A table of surface energy, density of states near the Fermi level and net spin moment per atom for films that contain aluminium

Each row is one of 11 films that contain aluminium, and the columns give its surface energy, density of states near the Fermi level and net spin moment per atom as calculated with PBEsol using GPAW 26.7.0.

| crystal | crystal structure | film | surface energy (J/m²) | DOS within 0.2 eV of the Fermi level (states/eV per atom) | net moment per atom (μB) |
|---|---|---|---|---|---|
| MnAl2Cu(110) | P4/mmm | 7.9 Å | 1.747 | 0.58 | 0.606 |
| Y2Mn2AlSb(010) | Amm2 | 5.9 Å | 1.423 | 0.97 | 0.987 |
| VAl3(100) | I4/mmm | 3.7 Å | 2.058 | 0.79 | 0.381 |
| TaMn2Al(110) | Heusler | 6.3 Å | 2.738 | 0.94 | 0.836 |
| AlCo2Pt(110) | Pmmm | 4.3 Å | 1.765 | 1.35 | 0.833 |
| AlCo2Rh(110) | Pmmm | 8.4 Å | 1.848 | 1.24 | 0.801 |
| Mn2AlB2(100) | Cmmm | 4.3 Å | 3.481 | 0.60 | 0.787 |
| VAlO3(0001) | R-3 | 9.1 Å | 1.741 | 0.75 | 0.400 |
| MnAlFe2(110) | Heusler | 6.0 Å | 2.942 | 1.56 | 0.965 |
| Al2CoPt(001) | P2_1 | 14.2 Å | 2.396 | 0.65 | 0.084 |
| AlCo2Cu2(110) | Imm2 | 4.1 Å | 1.787 | 0.77 | 0.591 |

In most cases a crystal with a higher density of states near the Fermi level than another also has a larger net spin moment per atom. Not every pair follows this. For VAl3(100) and Mn2AlB2(100) the density of states near the Fermi level is 0.79 states/eV per atom and 0.60 states/eV per atom, and the net spin moment per atom is 0.381 μB and 0.787 μB, so VAl3(100) has the higher density of states near the Fermi level but the smaller net spin moment per atom. MnAlFe2(110) has the highest density of states near the Fermi level, 1.56 states/eV per atom, and MnAl2Cu(110) the lowest, 0.58 states/eV per atom.